This table covers 15 crystals that contain oxygen. Its columns give the electronic permittivity, formation energy and band gap, computed with r2SCAN+D3(BJ)-ATM using the unnamed plane-wave code. Keep in mind that the mean atomic mass is not computed. It is fixed by the formula.

| crystal | structure | electronic relative permittivity | formation energy (eV/atom) | band gap (eV) | mean atomic mass (u) |
|---|---|---|---|---|---|
| HfTiO4 | I4_1md | 5.57 | -3.54 | 2.79 | 48.4 |
| SrTiO3 | P4mm | 5.55 | -3.50 | 2.29 | 36.7 |
| V2O5 | Pmmn | 5.13 | -2.46 | 2.13 | 26.0 |
| TiGeO4 | I-4m2 | 4.85 | -2.54 | 2.83 | 30.7 |
| HfO2 | P2_1/c | 4.55 | -3.83 | 4.60 | 70.2 |
| LaLuGa2O6 | R32 | 4.44 | -2.94 | 4.58 | 54.9 |
| BaCaScTaO6 | F-43m | 4.43 | -3.46 | 3.69 | 49.9 |
| Y2TaNbO8 | C2 | 4.40 | -3.54 | 4.16 | 48.3 |
| Ba2TaAlO6 | Fm-3m | 4.32 | -3.34 | 4.15 | 57.9 |
| AlGaI6O18 | P3 | 3.87 | -0.86 | 3.97 | 44.1 |
| RbScO2 | P6_3/mmc | 3.65 | -2.70 | 1.57 | 40.6 |
| Ba3Nb2O8 | R-3m | 3.58 | -3.18 | 5.29 | 55.8 |
| Ba3TaNbO8 | R3m | 3.53 | -3.22 | 5.29 | 62.6 |
| Ba3Ta2O8 | R-3m | 3.48 | -3.26 | 5.25 | 69.4 |
| NaYO2 | R-3m | 3.36 | -3.09 | 5.15 | 36.0 |

HfTiO4 has the highest electronic permittivity here, 5.57. NaYO2 has the lowest, 3.36. Now compare the band gap with the electronic permittivity. Crystals whose band gap is larger mostly have a lower electronic permittivity. This is a tendency, not a strict rule.

HfO2 and RbScO2 break the pattern. The band gap of HfO2 is larger: 4.60 eV against 1.57 eV. But its electronic permittivity is higher: 4.55 against 3.65. Take the 3 crystals that contain titanium as one group. Their electronic permittivity averages 5.32. Everything else averages 4.06.